**Films that contain silicon and their computed band gap, electron affinity and ionisation energy**

Using VASP with r2SCAN, the band gap, electron affinity and ionisation energy were calculated for 8 films that contain silicon, and the table below presents them side by side. It should be kept in mind that the geometries come from a prior relaxation with PBE.

```
crystal,crystal structure,film,band gap (eV),electron affinity (eV),ionisation energy (eV)
SiO2(100),rutile,10.6 Å,5.3,3.72,9.1
SiS2(110),I-42d,12.0 Å,2.8,4.27,7.1
HfSiO4(110),F-43m,11.7 Å,1.2,4.47,5.6
Si3GeC2(100),Imm2,9.7 Å,0.7,4.78,5.5
CdSiAs2(110),I-42d,6.3 Å,0.6,4.68,5.3
MgSiN2(11-20),P3m1,6.2 Å,2.3,2.91,5.2
SiC(10-10),wurtzite,"16.1 Å, H-capped",2.9,2.18,5.1
SiGe(110),zinc blende,"9.9 Å, H-capped",1.4,3.35,4.7
```

The electron affinity ranges from 2.18 eV for SiC(10-10) up to 4.78 eV for Si3GeC2(100), so these two crystals mark the smallest and the largest electron affinity in the table. The table suggests that the band gap runs against the electron affinity, so that a larger electron affinity generally goes along with a smaller band gap. SiO2(100) and MgSiN2(11-20) run against this tendency. SiO2(100) has the larger electron affinity (3.72 eV against 2.91 eV), while its band gap of 5.3 eV is larger than the 2.3 eV of MgSiN2(11-20). Another case runs against the tendency too. The electron affinity of SiS2(110) is larger than that of SiGe(110), 4.27 eV as against 3.35 eV, but SiS2(110) shows a larger band gap, 2.8 eV as opposed to 1.4 eV.